# Lattice parameter a and density of states near the Fermi level calculated for crystals of space group P3m1 that contain tellurium

We consider 13 crystals of space group P3m1 that contain tellurium. Their lattice parameter a and density of states near the Fermi level were calculated at the rev-vdW-DF2 level with VASP 6.6.1 and are listed in the table.

| crystal | a (Å) | DOS within 0.2 eV of the Fermi level (states/eV per atom) |
|---|---|---|
| Cd2SnTe2Se | 4.291 | 0.1 |
| GaGe2BiTe5 | 4.229 | 0.4 |
| ZrGe2PbTe5 | 4.126 | 0.2 |
| NbGe2SbTe5 | 3.968 | 0.7 |
| HfTaSnTe6 | 3.903 | 0.6 |
| Ti2SbAsTe5 | 3.872 | 0.8 |
| HfTeSe | 3.826 | 0.2 |
| ZrHf2Te2Se4 | 3.794 | 0.2 |
| PtTeO | 3.663 | 0.1 |
| HfWTe3S | 3.605 | 0.4 |
| ReWTe3Se | 3.537 | 0.6 |
| TaMoTe2SeS | 3.456 | 0.6 |
| NbWTeS3 | 3.341 | 0.5 |

The lattice parameter a does not follow the density of states near the Fermi level in any evident way here.